## Work function, surface energy and band gap for a set of films with (010) faces that contain antimony

This table holds calculated values of the work function, surface energy and band gap for 9 films with (010) faces that contain antimony. All calculations used PBEsol and were run in GPAW 26.7.0.

| crystal | crystal structure | film | work function (eV) | surface energy (J/m²) | band gap (eV) |
|---|---|---|---|---|---|
| Sb2Te3(010) | Immm | 12.5 Å | 4.3 | 0.24 | 0.000 |
| Sn2Sb2Te4Se(010) | Cm | 9.1 Å | 4.5 | 0.26 | 0.000 |
| Sn2Sb2Te5(010) | Cm | 9.3 Å | 4.5 | 0.28 | 0.000 |
| MgIn2Sb(010) | Cm | 10.3 Å | 4.2 | 0.49 | 0.000 |
| Al2CdSnSb4(010) | Cm | 6.7 Å | 4.9 | 0.53 | 0.000 |
| Al3SbAs2(010) | Imm2 | 6.2 Å | 4.9 | 0.82 | 0.000 |
| CrSb2(010) | Pnnm | 10.1 Å | 4.6 | 1.03 | 0.000 |
| InNi2Sb(010) | Pmn2_1 | 18.3 Å | 4.2 | 1.25 | 0.000 |
| TaNbSb2(010) | Imm2 | 5.6 Å | 4.2 | 1.82 | 0.000 |

- TaNbSb2(010) has the highest surface energy in the table, 1.82 J/m², and Sb2Te3(010) the lowest, 0.24 J/m².
- No clear tendency links the work function to the surface energy in this table.
- For the 3 entries that contain tellurium, the surface energy averages 0.26 J/m². The remaining entries average 0.99 J/m².